## Table of effective electron mass and band gap for crystals of three elements

This report covers 10 crystals of three elements. Their effective electron mass and band gap were obtained from r2SCAN+D3(BJ) calculations carried out with GPAW 26.7.0. The crystal structures were relaxed beforehand with PBE, a different method from the one used for these values.

```
crystal              electron mass (mₑ)  band gap (eV)
BaSrF4 (P4/mmm)                   0.569           6.98
Si2CO6 (C222)                     0.532           6.59
InP3O9 (Cc)                       0.601           5.11
SrCdF4 (P4/mmm)                   0.518           4.57
ZnSiCl6 (R-3)                     0.564           2.68
Na3SbS4 (P-42_1c)                 0.906           2.30
KNaO (half-Heusler)               0.386           2.12
K6HgTe4 (P6_3mc)                  0.325           1.67
K2CuAs (Cmcm)                     0.348           1.39
Cu3AgCl4 (P-43m)                  0.270           0.72
```

If you compare two crystals from the table, the one with the larger band gap usually also has the larger effective electron mass. An example that breaks the trend is Si2CO6, which has a larger band gap than Na3SbS4 (6.59 eV and 2.30 eV) but an effective electron mass that is smaller (0.532 mₑ and 0.906 mₑ). In the effective electron mass column the two ends are Na3SbS4 and Cu3AgCl4: Na3SbS4 has the largest effective electron mass with 0.906 mₑ, and Cu3AgCl4 the smallest effective electron mass with 0.270 mₑ. For the 3 crystals that contain potassium, the effective electron mass averages 0.353 mₑ, compared with 0.566 mₑ for all the others.